**Comparing elastic constant C33, volume per atom, electronic permittivity and birefringence among crystals of space group R-3 that contain oxygen**

Using VASP 6.6.1 with PBE, the elastic constant C33, volume per atom, electronic permittivity and birefringence were calculated for 6 crystals of space group R-3 that contain oxygen, and the results are gathered in the table.

```
crystal    C33 (GPa)  volume per atom (Å³)  electronic relative permittivity  birefringence, extraordinary less ordinary index
Sc2AlBiO6        209                12.665                              4.95                                            -0.371
Cs2SnH6O6         21                13.613                              2.75                                             0.026
Al2O3            329                 9.209                              3.15                                            -0.043
Sc2SnPbO6        202                14.575                              4.91                                            -0.190
MgSiO3           339                 9.044                              3.15                                            -0.037
MgSnO3           221                11.700                              3.89                                            -0.097
```

In this set the elastic constant C33 and the volume per atom pull in opposite directions: where the elastic constant C33 is higher, the volume per atom is mostly smaller. Not every crystal follows this pattern. Compare Sc2SnPbO6 and Cs2SnH6O6, whose elastic constant C33 values are 202 GPa and 21 GPa, respectively. Although the elastic constant C33 of Sc2SnPbO6 is higher, its volume per atom (14.575 Å³) is larger than that of Cs2SnH6O6 (13.613 Å³). The 3 crystals that contain tin have a mean volume per atom of 13.296 Å³, compared with 10.306 Å³ for the rest.